# Table of net spin moment per atom and density of states near the Fermi level: films that contain manganese

This entry records net spin moment per atom and density of states near the Fermi level for 13 films that contain manganese. None of the values are measured: each comes from an r2SCAN calculation in VASP. Before these calculations, all structures were relaxed with PBEsol.

| crystal | crystal structure | film | net moment per atom (μB) | DOS within 0.2 eV of the Fermi level (states/eV per atom) |
|---|---|---|---|---|
| MnFe2(001) | I4/mmm | 10.6 Å | 2.82 | 0.842 |
| Mn3Sn(0001) | P6_3/mmc | 6.4 Å | 2.48 | 0.908 |
| Mn2Fe2Co(100) | C2/m | 11.5 Å | 2.40 | 0.818 |
| Mn3Ge(0001) | P6_3/mmc | 8.2 Å | 1.79 | 0.726 |
| Mn2RuSi(110) | F-43m | 8.1 Å | 1.73 | 0.687 |
| Mn2B(100) | I4/mcm | 5.0 Å | 1.71 | 0.472 |
| MnP(001) | Pnma | 5.8 Å | 1.39 | 0.671 |
| BaMn2Sb2(101) | I4/mmm | 8.4 Å | 1.34 | 0.405 |
| MnRh2Sn(110) | Heusler | 8.8 Å | 1.20 | 0.475 |
| Mn2AlW(110) | Heusler | 4.1 Å | 1.20 | 0.690 |
| MnRh2Ge(110) | Heusler | 4.3 Å | 1.19 | 0.530 |
| MgMnGe(100) | – | 8 Å, Mg at the surface | 1.10 | 0.618 |
| MnAl2Cu(110) | P4/mmm | 7.9 Å | 0.75 | 0.406 |

Taken across the table, the crystals with the larger net spin moment per atom mostly show the higher density of states near the Fermi level too. It does not hold for BaMn2Sb2(101) against MgMnGe(100): net spin moment per atom 1.34 μB against 1.10 μB, but density of states near the Fermi level 0.405 states/eV per atom against 0.618 states/eV per atom, so the density of states near the Fermi level of BaMn2Sb2(101) is lower. Although the net spin moment per atom of Mn2RuSi(110) (1.73 μB) is close to that of Mn2B(100) (1.71 μB), the density of states near the Fermi level is quite different, 0.687 states/eV per atom for Mn2RuSi(110) and 0.472 states/eV per atom for Mn2B(100).